## Crystals of space group I4/mmm: calculated density and mean nearest-neighbour distance

Below are density and mean nearest-neighbour distance for 8 crystals of space group I4/mmm. All numbers come from PBEsol calculations run in GPAW 26.7.0.

```
crystal,density (g/cm³),mean nearest-neighbour distance (Å)
SrCa2F6,3.666,2.38
Al2CoIr,10.121,2.53
KCu2Se2,5.207,2.63
Sr2Mg3As2O2,4.292,2.45
BaCo2As2,7.092,2.51
BaRh2B2,7.076,2.36
SnPb2S3,6.996,2.89
Ir2RuSi6,7.956,2.45
```

The mean nearest-neighbour distance ranges from 2.36 Å for BaRh2B2 to 2.89 Å for SnPb2S3. No clear relation between density and mean nearest-neighbour distance shows up in this table.